Mean nearest-neighbour distance, density and lattice parameter c for crystals of space group P6_222

This table collects calculated mean nearest-neighbour distance, density and lattice parameter c for 7 crystals of space group P6_222, obtained with vdW-DF-cx as implemented in SIESTA.

| crystal | mean nearest-neighbour distance (Å) | density (g/cm³) | c (Å) |
|---|---|---|---|
| SiO2 | 1.63 | 2.4 | 5.58 |
| GeO2 | 1.76 | 3.5 | 6.01 |
| TiO2 | 1.81 | 2.3 | 6.28 |
| CrSi2 | 2.47 | 5.1 | 6.35 |
| VSi2 | 2.49 | 4.7 | 6.37 |
| SnO2 | 1.98 | 3.7 | 6.73 |
| TaGe2 | 2.68 | 11.1 | 6.79 |

In general, a larger mean nearest-neighbour distance goes with a larger lattice parameter c in this table, though not in every case. For CrSi2 and SnO2, the tendency is reversed. Although CrSi2 has the larger mean nearest-neighbour distance (2.47 Å against 1.98 Å), its lattice parameter c of 6.35 Å is smaller than that of SnO2, 6.73 Å. Taking only the 4 crystals that contain oxygen, the mean lattice parameter c comes to 6.15 Å. The remaining crystals give 6.50 Å.